Point defects in crystals that contain silicon: maximum atomic spin moment and maximum gap near the Fermi level

VASP calculations at the rev-vdW-DF2 level were carried out for 7 point defects in crystals that contain silicon, and the resulting maximum atomic spin moment and maximum gap near the Fermi level are tabulated below. The crystal structures were relaxed beforehand with PBEsol.

| crystal | crystal structure | defect | max. spin moment of an atom (μB) | max. gap near the Fermi level (eV) |
|---|---|---|---|---|
| Si3Ge3N8 | Pm | Si vacancy (site 1 of 3), cell of 27 atoms | 0.65 | 2.452 |
| SiO2 | C2 | Si vacancy (site 1 of 2), cell of 35 atoms | 0.55 | 3.478 |
| TiSiO4 | C2 | 12.5% N | 0.52 | 2.480 |
| Si3N4 | P31c | C-doped, cell of 28 atoms | 0.36 | 3.300 |
| Si2N2O | Cmc2_1 | H interstitial, cell of 41 atoms | 0.36 | 2.485 |
| MgSiO3 | C2/m | 16.7% Al | 0.35 | 4.647 |
| SiGe3O8 | C2/m | Bi-doped, cell of 36 atoms | 0.20 | 0.914 |

Among the crystals listed, the Si vacancy in Si3Ge3N8 has the largest maximum atomic spin moment, at 0.65 μB, and Bi-doped SiGe3O8 the smallest, at 0.20 μB. The values in the table give no indication of a clear link between the maximum atomic spin moment and the maximum gap near the Fermi level.